## Computed work function and density of states near the Fermi level of films that contain platinum

Using PBE in VASP, we computed the work function and density of states near the Fermi level of 19 films that contain platinum. The table summarizes these results. The crystal structures were relaxed beforehand with PBEsol.

```
crystal          crystal structure                     film  work function (eV)  DOS within 0.2 eV of the Fermi level (states/eV per atom)
ZrPtSi2(010)                Pmc2_1                   20.8 Å                 3.0                                                      0.613
ZrPtGe2(010)                Pmn2_1                   12.4 Å                 3.7                                                      0.425
HfPtSi2(010)                Pmn2_1                   22.8 Å                 3.7                                                      0.362
PtPb4(100)                  P4/nbm                   13.4 Å                 3.8                                                      0.548
Ti3Au2Pt(110)                    –   7 Å, Pt at the surface                 4.1                                                      1.115
PtSn4(001)                    Ccce                   12.8 Å                 4.2                                                      0.473
PtRu2(001)                    Immm                    4.1 Å                 4.2                                                      1.720
Al4Pt(110)                    I4/m                   13.1 Å                 4.4                                                      0.394
Cu2Pt(100)                  I4/mmm                    6.9 Å                 4.6                                                      0.467
PtTe(10-10)              NiAs type                   18.3 Å                 4.6                                                      0.535
PdPtSiGe(010)               P2_1/m                    5.4 Å                 4.6                                                      0.466
NiPtGe2(010)                Pmc2_1                    6.0 Å                 4.7                                                      0.619
PtSi(001)                     Pnma                   14.8 Å                 4.7                                                      0.342
Pt2SiGe(100)                Pmn2_1                    5.4 Å                 4.8                                                      0.454
PtTe2(10-10)             CdI2 type                   14.0 Å                 4.8                                                      0.396
NiPtSiGe(100)               Pmn2_1                    3.6 Å                 4.8                                                      0.577
Fe2Co3NiPt(100)                  –  10 Å, Pt at the surface                 5.1                                                      0.995
Fe3Co5Pt2(110)                   –  10 Å, Pt at the surface                 5.4                                                      0.890
PtIr(010)                     Pmmn                    9.6 Å                 5.6                                                      1.524
```

PtRu2(001) has the highest density of states near the Fermi level in the table, at 1.720 states/eV per atom. PtSi(001) has the lowest, at 0.342 states/eV per atom. In this set, the density of states near the Fermi level does not follow the work function in any clear way.